**Calculated transverse speed of sound, shear modulus and elastic constant C12 for crystals of space group P-3m1**

For 16 crystals of space group P-3m1, the transverse speed of sound, shear modulus and elastic constant C12 were calculated with SevenNet-l3i5 in SevenNet 0.13.0 and are given in the table.

```
crystal       transverse speed of sound (km/s)  shear modulus (GPa)  C12 (GPa)
ZnNiSn2                                    1.7                 21.9         50
ZrCrSb2                                    2.0                 28.8         58
Dy2CF2                                     2.4                 49.6         91
Hf8Al4CN3                                  2.5                 62.5        105
Al2Mo4CN                                   2.8                 57.4        129
Ta2Co9W                                    2.9                104.2        201
LaYMn2O6                                   3.3                 56.3        104
TiMoN2                                     3.5                 84.3        223
BaSr2Hf3O9                                 3.5                 95.2         95
Sr3MgNb2O9                                 3.6                 64.7         90
Hf2TaC3                                    3.6                168.2        148
TaNbN2                                     3.9                172.2        248
BaSr2HfTi2O9                               3.9                 94.5        101
HfTi2N3                                    3.9                131.0        178
HfNb2C3                                    4.2                165.7        151
Hf3V3Al6C10                                4.3                122.2        136
```

A transverse speed of sound of 4.3 km/s is calculated for Hf3V3Al6C10, the highest value in the table. The lowest, 1.7 km/s, belongs to ZnNiSn2. The shear modulus mostly increases along with the transverse speed of sound. Sr3MgNb2O9 does not follow this tendency. Compared with Ta2Co9W, it has the higher transverse speed of sound (3.6 km/s against 2.9 km/s), but the lower shear modulus (64.7 GPa against 104.2 GPa). The calculations do not indicate whether each crystal can be made, and some of those listed exist only on paper.